**Computed ionisation energy and mean nearest-neighbour distance across films that contain selenium**

Here are 12 films that contain selenium with their ionisation energy and mean nearest-neighbour distance, all calculated with r2SCAN in VASP.

<table>
<tr><th>crystal</th><th>crystal structure</th><th>film</th><th>ionisation energy (eV)</th><th>mean nearest-neighbour distance (Å)</th></tr>
<tr><td>MgZnSeS(11-20)</td><td>R3m</td><td>4.0 Å</td><td>6.557</td><td>2.312</td></tr>
<tr><td>LiGaSe2(110)</td><td>I-42d</td><td>6.2 Å</td><td>6.138</td><td>2.376</td></tr>
<tr><td>Zn2TeSe(11-20)</td><td>R3m</td><td>6.2 Å</td><td>5.674</td><td>2.455</td></tr>
<tr><td>Mg2SeS(100)</td><td>Pmmn</td><td>7.5 Å</td><td>5.413</td><td>2.466</td></tr>
<tr><td>Cd2SeS(100)</td><td>Pmn2_1</td><td>8.6 Å</td><td>6.131</td><td>2.525</td></tr>
<tr><td>MgSe(110)</td><td>zinc blende</td><td>16.8 Å</td><td>6.502</td><td>2.539</td></tr>
<tr><td>ZrHfSe4(010)</td><td>P2_1/m</td><td>7.9 Å</td><td>5.468</td><td>2.552</td></tr>
<tr><td>NaCrSe2(11-20)</td><td>R-3m</td><td>7.3 Å</td><td>4.594</td><td>2.568</td></tr>
<tr><td>Cd5TeSe2S2(100)</td><td>I-4m2</td><td>6.5 Å</td><td>5.523</td><td>2.580</td></tr>
<tr><td>Mg3SnPb2Se6(010)</td><td>C2/m</td><td>6.2 Å</td><td>3.988</td><td>2.721</td></tr>
<tr><td>Pb5Se2S3(11-20)</td><td>R-3m</td><td>6.3 Å</td><td>4.314</td><td>2.756</td></tr>
<tr><td>BaSe(110)</td><td>rock salt</td><td>11.6 Å</td><td>3.912</td><td>3.226</td></tr>
</table>

The mean nearest-neighbour distance ranges from 2.312 Å for MgZnSeS(11-20) up to 3.226 Å for BaSe(110). On the whole, the ionisation energy falls as the mean nearest-neighbour distance rises: where the mean nearest-neighbour distance is larger, the ionisation energy tends to be lower.

Against this tendency, MgSe(110) has a larger mean nearest-neighbour distance than Zn2TeSe(11-20) (2.539 Å against 2.455 Å) and yet a higher ionisation energy (6.502 eV against 5.674 eV). Nearly the same mean nearest-neighbour distance, 2.539 Å for MgSe(110) and 2.568 Å for NaCrSe2(11-20), comes here with clearly different values of ionisation energy: 6.502 eV and 4.594 eV.